**Table of defect formation energy and maximum shift of a host atom for tantalum vacancies**

This data set lists the defect formation energy and maximum shift of a host atom of 17 tantalum vacancies. All values were calculated with PET-MAD-S 1.6 in UPET.

```
crystal     crystal structure                                              defect  defect formation energy (eV)  max. shift of a host atom (Å)
TaMoS4                      –                 Ta vacancy, sheet, cell of 35 atoms                           7.1                           0.15
TaMoSe4                     –                 Ta vacancy, sheet, cell of 35 atoms                           5.9                           0.49
TaAgS3                   Cmcm                        Ta vacancy, cell of 29 atoms                           5.7                           0.47
Ta3NbC4                 P-6m2          Ta vacancy (site 2 of 2), cell of 31 atoms                           4.9                           0.09
TaNbC2                 P4/mmm                        Ta vacancy, cell of 31 atoms                           4.0                           0.05
HfTa2Mo2C5               C2/m                        Ta vacancy, cell of 29 atoms                           3.9                           0.34
TaC                 rock salt                        Ta vacancy, cell of 31 atoms                           3.8                           0.06
ScTaB4                   Pmmm                        Ta vacancy, cell of 23 atoms                           3.4                           0.03
Ta8W                   I4/mmm         Ta vacancy (14-fold site), cell of 26 atoms                           3.3                           0.12
Ta2Si                  I4/mcm                        Ta vacancy, cell of 23 atoms                           3.0                           0.19
Ta2WMoP4                 Amm2          Ta vacancy (site 1 of 2), cell of 23 atoms                           2.3                           0.07
Ta3Nb3C2N4                 Cm  Ta vacancy (next to 1 C and 5 N), cell of 35 atoms                           2.1                           0.13
Ta4As3P                    C2          Ta vacancy (site 1 of 3), cell of 31 atoms                           2.0                           0.10
Ta2N                    P-31m                        Ta vacancy, cell of 26 atoms                           0.9                           0.14
TaSe2                       –                 Ta vacancy, sheet, cell of 35 atoms                           0.1                           0.15
TaWN2                    Imm2                        Ta vacancy, cell of 31 atoms                          −0.1                           0.12
Ta2W2MoN5                P3m1          Ta vacancy (site 1 of 2), cell of 39 atoms                          −0.5                           0.09
```

Across the set, maximum shift of a host atom ranges from 0.03 Å for the Ta vacancy in ScTaB4 to 0.49 Å for the Ta vacancy in TaMoSe4. Within this table, maximum shift of a host atom and defect formation energy show no clear relationship.